## Numerical experiment: transverse speed of sound, elastic constant C13 and maximum zone-centre phonon frequency without LO shift of crystals of space group R3m

Recorded below are the transverse speed of sound, elastic constant C13 and maximum zone-centre phonon frequency without LO shift of 16 crystals of space group R3m. Every value was calculated with MACE-MPA-0 using MACE 0.3.16.

```
crystal,transverse speed of sound (km/s),C13 (GPa),"max. phonon at Γ, no LO shift (cm⁻¹)"
HfSnO3,2.7,77.5,540.10
PtPbTeS,1.0,53.0,193.42
Ge2PbC,1.8,32.3,481.97
Zr2CoAuSn2,2.5,81.6,231.47
ZnAlAsSe,2.7,39.4,345.44
BeGeAsP,3.1,53.8,489.94
TiBiO3,2.5,74.3,453.83
LuTlSeS,1.9,21.2,220.01
Al3Ga2AsP4,3.6,49.9,439.39
LaScCO,3.3,74.2,513.20
BiSb7,1.5,27.1,157.55
Zn2TeS,2.1,26.8,259.59
SiPb3,0.9,30.4,259.15
Ti7TaC4,3.2,81.9,672.65
AgInTe2,1.1,23.3,172.51
Co2NiPt,2.8,119.5,246.46
```

On the whole, the maximum zone-centre phonon frequency without LO shift is higher where the transverse speed of sound is higher. A departure from this is found for Co2NiPt and Ge2PbC. Although the transverse speed of sound of Co2NiPt is higher (2.8 km/s versus 1.8 km/s), its maximum zone-centre phonon frequency without LO shift is lower (246.46 cm⁻¹ versus 481.97 cm⁻¹). A further exception is Al3Ga2AsP4: its transverse speed of sound of 3.6 km/s is higher than the 2.7 km/s of HfSnO3, yet its maximum zone-centre phonon frequency without LO shift of 439.39 cm⁻¹ is lower than the 540.10 cm⁻¹ of HfSnO3. Of the crystals in the table, Ti7TaC4 has the highest maximum zone-centre phonon frequency without LO shift, at 672.65 cm⁻¹, and BiSb7 the lowest, at 157.55 cm⁻¹. The 3 crystals that contain carbon have a mean maximum zone-centre phonon frequency without LO shift of 555.94 cm⁻¹, the remainder one of 308.37 cm⁻¹.